# Crystals of three elements: net spin moment per atom and density of states near the Fermi level

Calculated net spin moment per atom and density of states near the Fermi level for 9 crystals of three elements follow. Method: PBE, program: GPAW. All structures were relaxed with PBEsol before these calculations. The mass column is derived from the formula alone.

<table>
<tr><th>crystal</th><th>structure</th><th>net moment per atom (μB)</th><th>mean atomic mass (u)</th><th>DOS within 0.2 eV of the Fermi level (states/eV per atom)</th></tr>
<tr><td>CrPtTe4</td><td>P-3m1</td><td>0.46</td><td>126.25</td><td>0.3</td></tr>
<tr><td>Co3Au3Sn2</td><td>P-6m2</td><td>0.41</td><td>125.64</td><td>1.1</td></tr>
<tr><td>MnFeGe</td><td>P6_3/mmc</td><td>1.49</td><td>61.14</td><td>0.8</td></tr>
<tr><td>CaFe2Sb2</td><td>I4/mmm</td><td>0.73</td><td>79.06</td><td>1.0</td></tr>
<tr><td>HfCrN2</td><td>P-6m2</td><td>0.43</td><td>64.62</td><td>0.5</td></tr>
<tr><td>Fe5Ni3Pt2</td><td>P2/m</td><td>1.60</td><td>84.55</td><td>0.6</td></tr>
<tr><td>CeAlSn</td><td>I4_1md</td><td>0.34</td><td>95.27</td><td>2.6</td></tr>
<tr><td>TiMnGa2</td><td>Cmmm</td><td>0.54</td><td>60.56</td><td>0.6</td></tr>
<tr><td>Al2CoAg</td><td>P4/mmm</td><td>0.13</td><td>55.19</td><td>0.3</td></tr>
</table>

Net spin moment per atom ranges from 0.13 μB for Al2CoAg to 1.60 μB for Fe5Ni3Pt2. Sorting by density of states near the Fermi level gives no recognisable pattern in net spin moment per atom. The 3 crystals that contain iron have a mean net spin moment per atom of 1.27 μB. The others average 0.39 μB.